Results for crystals that contain sulfur: electronic permittivity, density and maximum zone-centre phonon frequency without LO shift

Using the unnamed code with r2SCAN+D3(BJ)-ATM, I calculated the electronic permittivity, density and maximum zone-centre phonon frequency without LO shift of 10 crystals that contain sulfur, as listed below.

| crystal | electronic relative permittivity | density (g/cm³) | max. phonon at Γ, no LO shift (cm⁻¹) |
|---|---|---|---|
| MoS2 (P6_3/mmc) | 11.6 | 4.9 | 474 |
| WMoSeS3 (P3m1) | 11.4 | 6.7 | 448 |
| HfS2 (P2_1/c) | 9.6 | 6.7 | 408 |
| SiSeS (P3m1) | 7.2 | 3.8 | 524 |
| AlGaCu2S4 (I-42m) | 6.6 | 4.0 | 453 |
| TaCu3S4 (P-43m) | 5.9 | 5.1 | 420 |
| MgZn3S4 (P3m1) | 5.0 | 3.6 | 399 |
| MgS (rock salt) | 4.9 | 2.7 | 247 |
| K2S3 (Cmc2_1) | 3.8 | 2.2 | 464 |
| MgS (wurtzite) | 3.8 | 2.1 | 347 |

Crystals with a higher density mostly had a higher electronic permittivity as well. HfS2 and MoS2 did not fit this. The density of HfS2 was higher (6.7 g/cm³ against 4.9 g/cm³), but its electronic permittivity was lower, 9.6 against 11.6. The 3 crystals that contain magnesium had a mean density of 2.8 g/cm³, against 4.8 g/cm³ for the rest.